A table of formation energy and net spin moment per atom for crystals that contain cobalt

The table below collects the formation energy and net spin moment per atom for 15 crystals that contain cobalt, computed with PBEsol in VASP.

| crystal | structure | formation energy (eV/atom) | net moment per atom (μB) |
|---|---|---|---|
| Co4Ru | C2/m | 0.12 | 0.98 |
| CoNiPd2 | Cmmm | 0.06 | 0.82 |
| InFe3Co3Ir | Pmmm | 0.05 | 1.72 |
| Co6Cu | R-3m | 0.05 | 1.35 |
| MnFe2Co | Imma | 0.04 | 1.99 |
| Co4GeSn | Pmc2_1 | −0.05 | 0.43 |
| CdCoTeSe | Cm | −0.10 | 0.00 |
| Co3PtSnS2 | R-3m | −0.15 | 0.38 |
| TiCo | P4/nmm | −0.17 | 0.48 |
| Al2Co3Cu3 | Fmmm | −0.18 | 0.27 |
| Ti4Co5Ni | P4/mmm | −0.33 | 0.08 |
| LaYCo4Au4As4 | Pm | −0.36 | 0.08 |
| Co5Si3Ge2 | P4/mmm | −0.37 | 0.26 |
| TiCo6Si3Ge3 | P3m1 | −0.51 | 0.02 |
| Li2CoGeO4 | P2/m | −1.68 | 0.37 |

Of all the crystals here, MnFe2Co gives the largest net spin moment per atom, 1.99 μB, and CdCoTeSe the smallest net spin moment per atom, 0.00 μB. Broadly, crystals with a larger net spin moment per atom also have a higher formation energy, though not every pair follows this. Not every pair fits. With 0.37 μB, Li2CoGeO4 has a larger net spin moment per atom than CdCoTeSe (0.00 μB), and still its formation energy of −1.68 eV/atom is lower than that of CdCoTeSe, −0.10 eV/atom.